# Calculated degree of spin polarisation near the Fermi level and maximum atomic spin moment of crystals of space group P4/mmm

This table summarizes degree of spin polarisation near the Fermi level and maximum atomic spin moment of 7 crystals of space group P4/mmm, as computed at the r2SCAN level with the unnamed code. Crystal structures were relaxed beforehand with PBE.

```
crystal    degree of spin polarisation (%)  max. spin moment of an atom (μB)
Sr2RuSnO6                            90.17                             1.158
NiMo                                 36.67                             0.681
Mn2ZnPd                              30.45                             3.980
CoPt                                 62.58                             2.202
CsLiCoF4                            100.00                             2.580
CoAu                                 51.76                             2.118
Co2NiRu3                             20.91                             2.128
```

Within this table, maximum atomic spin moment gives little indication of degree of spin polarisation near the Fermi level. Among all entries, CsLiCoF4 has the highest degree of spin polarisation near the Fermi level at 100.00 %, while Co2NiRu3 has the lowest at 20.91 %.